# Calculated band gap, effective electron mass and effective hole mass of crystals of four elements

The following values of band gap, effective electron mass and effective hole mass for 14 crystals of four elements are calculated, not measured. The calculations used LDA as implemented in Quantum ESPRESSO. Unlike the other columns, the mean atomic mass is fixed by the formula and was not calculated.

```
crystal,mean atomic mass (u),band gap (eV),electron mass (mₑ),hole mass (mₑ)
Mg2CdHg2Te5 (I-4m2),120.02,0.46,0.05,0.138
AlIn7As2P6 (Pm),72.90,0.53,0.05,0.116
Ga2In3As2P3 (Imm2),72.67,0.35,0.03,0.077
VInPb2O6 (Amm2),67.62,2.13,1.23,0.588
Zr2TeSO2 (P2_1),62.35,1.42,0.91,0.582
BaZr2PbO6 (Pm),62.30,3.32,0.69,0.679
In2Cu3RhO6 (C2/m),51.60,0.86,0.61,1.097
K2SnAs2S6 (P-3),49.01,1.23,0.50,1.053
Al2Ga2InP5 (Imm2),46.31,1.31,0.35,0.253
Sr2TiSnO6 (P4mm),43.78,3.12,2.97,1.088
Y2Sc4InN7 (Cm),40.75,0.43,0.32,0.526
Zn4SiGe3N8 (P1),38.72,2.46,0.24,0.655
ScAl2InN4 (P3m1),33.72,1.71,0.30,0.845
ScZnAlO4 (R3m),28.76,3.34,0.42,1.720
```

ScZnAlO4 has the largest effective hole mass in the table, at 1.720 mₑ, while Ga2In3As2P3 has the smallest, at 0.077 mₑ. Where the effective hole mass is larger, the band gap is usually larger too, although the relation is not strict.

In2Cu3RhO6 does not follow this pattern: its effective hole mass is larger than that of VInPb2O6 (1.097 mₑ against 0.588 mₑ), yet its band gap is smaller (0.86 eV against 2.13 eV). With nearly identical effective hole mass (1.097 mₑ for In2Cu3RhO6, 1.088 mₑ for Sr2TiSnO6), the two crystals still show a clear difference in band gap: 0.86 eV and 3.12 eV respectively. Crystals that contain phosphorus, of which there are 3, have a mean effective hole mass of 0.149 mₑ. The rest average 0.816 mₑ.